The table below lists the calculated net spin moments per atom of 16 crystals that contain cobalt, obtained with LAK in VASP. All geometries come from an earlier relaxation with PBEsol. Only the mean atomic mass was obtained without calculation, simply from the formula.

\begin{tabular}{lrr}
\hline
crystal & net moment per atom (μB) & mean atomic mass (u) \\
\hline
Co3Au (Cu3Au type) & 1.44 & 93 \\
KMg9Co2 (P6/mmm) & 0.23 & 31 \\
Nb4Co7Ge6 (Im-3m) & 0.61 & 72 \\
La2FeCoO6 (C2/c) & 0.50 & 49 \\
Ti3Co3SiGe2 (P-62m) & 0.35 & 55 \\
CoCu (WC type) & 0.88 & 61 \\
CoNiPdPt (Pmmm) & 0.98 & 105 \\
Co2Mo (cubic Laves) & 1.45 & 71 \\
AlCoNiCu (I-4m2) & 0.50 & 52 \\
CdCoO3 (P4/mmm) & 0.50 & 44 \\
CoNiPd (P3m1) & 1.00 & 75 \\
La2FeCoO6 (C2/m) & 0.50 & 49 \\
Co6Si5Ge (Pmm2) & 0.34 & 47 \\
CoCuPt (Imm2) & 0.80 & 106 \\
La2FeCoO6 (P-1) & 0.50 & 49 \\
Co2Ni2Si3Ge (Amm2) & 0.14 & 49 \\
\hline
\end{tabular}

As a rule, though not without exceptions, a higher mean atomic mass goes together with a larger net spin moment per atom in this table. CoCuPt runs against this trend. Its mean atomic mass is higher than that of Co2Mo (106 u against 71 u), yet its net spin moment per atom is smaller (0.80 μB against 1.45 μB). Similar mean atomic mass does not guarantee similar net spin moment per atom, as Nb4Co7Ge6 (72 u, 0.61 μB) and Co2Mo (71 u, 1.45 μB) show. Splitting the table helps. For the 3 crystals that contain silicon, the mean net spin moment per atom is 0.28 μB, and for the remaining ones it is 0.76 μB.

Keep in mind that some of these crystals exist only on paper, and calculations like these do not tell us whether all of them can be made.